# Computed band gap, mean nearest-neighbour distance and density of crystals that contain bismuth

We calculated the band gap, mean nearest-neighbour distance and density of 9 crystals that contain bismuth with PBE+D3(BJ) in VASP 6.6.1. The table reports the results. The mean atomic mass is not a result of the calculations. It follows directly from the formula.

```
crystal,structure,band gap (eV),mean atomic mass (u),mean nearest-neighbour distance (Å),density (g/cm³)
Bi5SbTe6,P3m1,0.000,161.02,3.089,8.053
BiP,WC type,0.000,119.98,2.909,8.257
Bi2Sb4Te6Se3,C2/m,0.000,127.17,2.993,6.947
LiInBi4Sb4Te14,P2/m,0.000,134.63,3.004,7.120
Bi4Sb3AsTe6Se6,Pm,0.152,125.78,2.939,7.145
Bi2As4Te8Se,Cm,0.242,121.16,2.844,7.020
BiSbS3,P2_1/m,0.484,85.38,2.668,5.736
NaBiS2,Fdd2,0.841,74.02,2.791,5.411
BiS2,C2/m,0.995,91.03,2.465,6.513
```

For the 3 crystals that contain sulfur, the mean band gap is 0.773 eV. It is 0.066 eV for all other crystals. The band gap mostly falls as the mean nearest-neighbour distance rises. The tendency does not hold for Bi4Sb3AsTe6Se6 and BiP. Although the mean nearest-neighbour distance is larger for Bi4Sb3AsTe6Se6, at 2.939 Å compared with 2.909 Å, its band gap of 0.152 eV is larger than the 0.000 eV of BiP.

Calculations of this kind do not show whether all of these crystals can be made. Some of them exist only on paper.